I ran PET-OMat-S calculations in UPET for 11 crystals with the antifluorite structure, and the table gives the resulting lattice parameter a and maximum zone-centre phonon frequency without LO shift.

```
crystal  a (Å)  max. phonon at Γ, no LO shift (cm⁻¹)
Co2Si     5.28                                   416
Al2Ir     5.90                                   307
Mg2Pt     6.28                                   268
Al2W      6.10                                   265
Al2Mo     6.08                                   265
Hf2Ni     6.20                                   175
Zn2Ge     6.05                                   134
In2Ag     6.72                                   115
In2Sn     7.28                                   111
Cu2Te     6.15                                   109
In2Ge     6.88                                    98
```

In terms of lattice parameter a, In2Sn was at the top with 7.28 Å and Co2Si at the bottom with 5.28 Å. Crystals with a larger lattice parameter a mostly had a lower maximum zone-centre phonon frequency without LO shift. Mg2Pt and Zn2Ge did not fit this. The lattice parameter a of Mg2Pt was larger (6.28 Å against 6.05 Å), but its maximum zone-centre phonon frequency without LO shift was higher, 268 cm⁻¹ against 134 cm⁻¹. With almost equal lattice parameter a, 6.10 Å for Al2W and 6.05 Å for Zn2Ge, the two still differed clearly in maximum zone-centre phonon frequency without LO shift, 265 cm⁻¹ against 134 cm⁻¹.